Using the unnamed code at the r2SCAN+rVV10 level, I obtained the change in volume per atom and distance to the site's neighbours of 8 antimony-doped crystals, as listed below.

| crystal | crystal structure | defect | change in volume (%) | mean distance to neighbours (Å) |
|---|---|---|---|---|
| Nb | bcc | Sb-doped, cell of 54 atoms | 0.17 | 2.912 |
| Sn3O4 | P2_1/c | Sb-doped, cell of 28 atoms | -2.33 | 2.023 |
| Mg2ZnSn5O8 | Pmm2 | Sb-doped, cell of 32 atoms | 2.48 | 2.072 |
| LiInSe2 | I4_1/amd | Sb-doped, cell of 32 atoms | 1.61 | 2.950 |
| W | bcc | Sb-doped, cell of 32 atoms | 0.50 | 2.802 |
| Bi2Te2S | R-3m | Sb-doped, cell of 35 atoms | -1.13 | 2.983 |
| AlP | zinc blende | Sb-doped, cell of 54 atoms | 1.35 | 2.563 |
| Fe3Ge | Cu3Au type | Sb-doped, cell of 32 atoms | 1.89 | 2.649 |

Among these crystals, the distance to the site's neighbours of Sb-doped Bi2Te2S is largest, at 2.983 Å, while that of Sb-doped Sn3O4 is smallest, at 2.023 Å. Sorting the crystals by change in volume per atom does not bring their distance to the site's neighbours into any recognisable order.